### Crystals of two elements: density and mean nearest-neighbour distance

The 9 crystals of two elements in the table below are compared by their density and mean nearest-neighbour distance, which were computed with MACE at the MACE-MPA-0 level. Unlike the other columns, the mean atomic mass was not calculated but taken from the formula of each crystal.

| crystal | structure | density (g/cm³) | mean atomic mass (u) | mean nearest-neighbour distance (Å) |
|---|---|---|---|---|
| WMo2 | P-3m1 | 12.8 | 125.2 | 2.70 |
| TaMo5 | P4/mmm | 11.4 | 110.1 | 2.74 |
| NiRu3 | Pmmm | 11.3 | 90.5 | 2.61 |
| MnRu3 | Pmmm | 10.9 | 89.5 | 2.63 |
| EuO | R3m | 6.8 | 84.0 | 2.38 |
| HfS2 | P4_2/nmc | 6.5 | 80.9 | 2.52 |
| SbO2 | Pna2_1 | 6.2 | 51.3 | 2.02 |
| GeSn | Pm | 5.5 | 95.7 | 2.62 |
| Si2Sn | I4/mmm | 4.9 | 58.3 | 2.68 |

At 2.74 Å, the mean nearest-neighbour distance of TaMo5 is the largest in the table, whereas SbO2 has the smallest mean nearest-neighbour distance, with 2.02 Å. Crystals with a larger mean nearest-neighbour distance tend to have a higher mean atomic mass as well, although this is a general tendency and not a strict rule. Si2Sn does not follow this trend, however: its mean nearest-neighbour distance is larger than that of NiRu3 (2.68 Å against 2.61 Å), yet its mean atomic mass, 58.3 u, is lower than the 90.5 u of NiRu3. A useful comparison is between WMo2 and Si2Sn: their mean nearest-neighbour distance is very similar at 2.70 Å and 2.68 Å, while their mean atomic mass is clearly different at 125.2 u and 58.3 u.